This table contains maximum shift of a host atom and density of states near the Fermi level of 12 niobium vacancies. The values come from r2SCAN calculations run in the unnamed plane-wave code.

| crystal | crystal structure | defect | max. shift of a host atom (Å) | DOS within 0.4 eV of the Fermi level (states/eV per atom) |
|---|---|---|---|---|
| Nb2PtIrMo4 | Pm | Nb vacancy (site 1 of 2), cell of 31 atoms | 0.2 | 0.92 |
| Nb2C | CdI2 type | Nb vacancy, −1% biaxial strain in the (0001) plane, cell of 26 atoms | 0.1 | 0.49 |
| Ta3Nb4VN8 | Cm | Nb vacancy (site 3 of 4), cell of 31 atoms | 0.1 | 0.22 |
| Nb5W2 | I4/mmm | Nb vacancy (site 2 of 3), cell of 34 atoms | 0.1 | 1.00 |
| Ti2NbSi2 | P4/mbm | Nb vacancy, cell of 29 atoms | 0.0 | 0.57 |
| TaNbP2 | Imm2 | Nb vacancy, cell of 31 atoms | 0.0 | 0.41 |
| Nb2MoN3 | Cmcm | Nb vacancy, cell of 35 atoms | 0.1 | 0.21 |
| NbSi2 | P6_422 | Nb vacancy, cell of 26 atoms | 0.2 | 0.31 |
| Ta6Nb | R-3 | Nb vacancy, cell of 34 atoms | 0.1 | 1.24 |
| NbC | rock salt | Nb vacancy, cell of 53 atoms | 0.1 | 0.31 |
| NbO | Pm-3m | Nb vacancy, cell of 23 atoms | 0.1 | 0.34 |
| TiNbC | P3m1 | Nb vacancy, cell of 26 atoms | 0.1 | 0.75 |

Of all entries, the Nb vacancy in Ta6Nb shows the highest density of states near the Fermi level (1.24 states/eV per atom) and the Nb vacancy in Nb2MoN3 the lowest (0.21 states/eV per atom). Maximum shift of a host atom and density of states near the Fermi level show no consistent connection in these data.